The table below lists the formation energy and maximum atomic spin moment of 8 crystals that contain thallium. All values were calculated with PBE+U in VASP.

```
crystal      structure  formation energy (eV/atom)  max. spin moment of an atom (μB)
HfTlNiF7          Cmcm                       -3.21                              1.86
VTlCdF7           Cmcm                       -2.68                              1.01
MgTl2NiF7         Imma                       -2.58                              1.83
VTl5F8            R-3m                       -2.35                              1.90
Mn2TlMo4O17      P-3m1                       -1.78                              2.82
VTl2O3            Pnma                       -1.74                              1.05
Mn4Tl2O9          C2/m                       -1.59                              3.54
Eu2Tl10Os3      P4/mbm                        0.39                              6.73
```

Looking at the maximum atomic spin moment column, the largest value is 6.73 μB for Eu2Tl10Os3 and the smallest is 1.01 μB for VTlCdF7. Crystals with a higher formation energy mostly have a larger maximum atomic spin moment as well, though this is a tendency and not a strict rule.

VTl2O3 and HfTlNiF7 go against this trend. VTl2O3 has the higher formation energy of the two (-1.74 eV/atom against -3.21 eV/atom), yet its maximum atomic spin moment (1.05 μB) is smaller than that of HfTlNiF7 (1.86 μB). The 3 crystals that contain vanadium have a mean maximum atomic spin moment of 1.32 μB, compared with 3.36 μB for the others.